Using PBE+D3(BJ) in VASP 6.6.1, we calculated the defect formation energy and outward shift of the neighbours of 17 point defects in crystals that contain antimony, and the results are listed below.

```
crystal,crystal structure,defect,defect formation energy (eV),mean outward shift of neighbours (Å)
InSbTe2Se,R3m,"Te vacancy (site 2 of 4), cell of 29 atoms",1.6,0.22
SbSeI,Pnma,"I-on-Se antisite, cell of 36 atoms",0.7,0.21
Sb2Te2S,P1,"Te-on-S antisite (site 1 of 3), cell of 30 atoms",0.3,0.07
BiSb3Te6,R3m,"Bi-on-Sb antisite (site 1 of 3), cell of 30 atoms",-0.3,0.05
InSb3Te3Se3,P1,"Se-on-Sb antisite (site 3 of 3), cell of 30 atoms",1.1,0.05
BiSbTe2Se,R3m,"Bi-on-Sb antisite, cell of 35 atoms",-0.3,0.05
Sb2Te2Se,R3m,"Te-on-Sb antisite (next to 6 Te), cell of 35 atoms",0.9,0.03
Sb2As2Te3Se3,R3m,"Te vacancy (site 1 of 3), cell of 29 atoms",1.8,-0.05
BiSbTeSe2,R3m,"Sb-on-Te antisite, cell of 35 atoms",1.1,-0.07
Sb4Te5S,P1,"Sb-on-Te antisite (site 2 of 5), cell of 30 atoms",0.7,-0.08
Cd2Sb2Te5,P-3m1,"Sb vacancy, cell of 35 atoms",1.7,-0.09
Sb2SeSI2,Pmn2_1,"Sb-on-I antisite (site 2 of 2), cell of 24 atoms",2.4,-0.09
Sb2S3,R-3m,"S vacancy (3-fold site), cell of 34 atoms",1.5,-0.13
BiSb3Te4Se2,Pm,"Te vacancy (next to 1 Bi and 5 Sb), cell of 29 atoms",1.7,-0.14
SbSeBr,Pnma,"Se-on-Br antisite, cell of 24 atoms",1.8,-0.16
SbSBr,Pnma,"S-on-Br antisite, cell of 24 atoms",1.9,-0.18
Sb4Te5Se,C2/m,"Te vacancy (site 3 of 3), cell of 29 atoms",1.8,-0.19
```

For outward shift of the neighbours, the extremes are the Te vacancy in InSbTe2Se (0.22 Å), with the largest value, and the Te vacancy in Sb4Te5Se (-0.19 Å), with the smallest value. Crystals with a larger outward shift of the neighbours tend to have a lower defect formation energy, though there are exceptions. Exceptions exist. For the Te vacancy in InSbTe2Se, the outward shift of the neighbours is 0.22 Å and the defect formation energy 1.6 eV, for the Sb-on-Te antisite in Sb4Te5S they are -0.08 Å and 0.7 eV, so the outward shift of the neighbours of the Te vacancy in InSbTe2Se is larger while its defect formation energy is higher. For the defects, charge is zero, and energies are for exchanging atoms with the pure elements.